**Crystals of space group Cmmm that contain boron, lattice parameter b and formation energy**

Values for lattice parameter b and formation energy of 12 crystals of space group Cmmm that contain boron come from MACE-MPA-0 calculations run in MACE.

\begin{tabular}{lrr}
\hline
crystal & b (Å) & formation energy (eV/atom) \\
\hline
ZnFe2B2 & 11.3149 & -0.277 \\
Hf3TiB4 & 9.5605 & -0.390 \\
BaSrLi8B4O12 & 13.0523 & -2.538 \\
Mn2AlB2 & 11.0190 & -0.510 \\
V4AlGaB4 & 10.9788 & -0.617 \\
Lu2Co5RuB4 & 8.9008 & -0.517 \\
AlGaFe4B4 & 11.0143 & -0.343 \\
Mn4AlGaB4 & 11.0734 & -0.419 \\
Cr2AlB2 & 10.9130 & -0.475 \\
GaFe2B2 & 11.1836 & -0.263 \\
Cr4AlGaB4 & 10.9504 & -0.398 \\
Lu2Co3Ru3B4 & 9.0990 & -0.497 \\
\hline
\end{tabular}

The formation energy ranges from −2.538 eV/atom for BaSrLi8B4O12 to −0.263 eV/atom for GaFe2B2. In this set, the lattice parameter b shows no clear trend with the formation energy.